The table below lists the mean nearest-neighbour distance and effective hole mass of 13 crystals of space group P4/mmm, calculated with LDA in SIESTA 5.4.2. The column for the mean atomic mass requires no calculation, as it is given by the formula of each crystal.

<table>
<tr><th>crystal</th><th>mean nearest-neighbour distance (Å)</th><th>mean atomic mass (u)</th><th>hole mass (mₑ)</th></tr>
<tr><td>TaAlPb2O6</td><td>2.07</td><td>72</td><td>0.4</td></tr>
<tr><td>Li5AlTeN2</td><td>2.07</td><td>24</td><td>0.6</td></tr>
<tr><td>TiSnPb2O6</td><td>2.12</td><td>68</td><td>0.5</td></tr>
<tr><td>Li5InTeN2</td><td>2.13</td><td>34</td><td>0.7</td></tr>
<tr><td>ZrTiPb2O6</td><td>2.13</td><td>65</td><td>0.4</td></tr>
<tr><td>Ba2TiSnO6</td><td>2.15</td><td>54</td><td>1.3</td></tr>
<tr><td>MgCdF4</td><td>2.18</td><td>35</td><td>2.0</td></tr>
<tr><td>ZrPbSeO2</td><td>2.36</td><td>82</td><td>0.2</td></tr>
<tr><td>Na2CaH2Cl2</td><td>2.47</td><td>23</td><td>1.0</td></tr>
<tr><td>NaLiBr2</td><td>2.80</td><td>47</td><td>0.8</td></tr>
<tr><td>Na2HI</td><td>2.93</td><td>43</td><td>1.1</td></tr>
<tr><td>RbNaPb2Br6</td><td>3.13</td><td>100</td><td>0.1</td></tr>
<tr><td>RbNaPb2I6</td><td>3.34</td><td>128</td><td>0.1</td></tr>
</table>

We can see a general tendency here: where the effective hole mass is larger, the mean atomic mass is mostly lower. Looking closely, Ba2TiSnO6 and Li5AlTeN2 do not fit the pattern. The effective hole mass is 1.3 mₑ for Ba2TiSnO6 and 0.6 mₑ for Li5AlTeN2, while the mean atomic mass is 54 u for Ba2TiSnO6 and 24 u for Li5AlTeN2, so the mean atomic mass of Ba2TiSnO6 is higher. The 6 crystals that contain lead have a mean effective hole mass of 0.3 mₑ, while the remaining ones average 1.1 mₑ.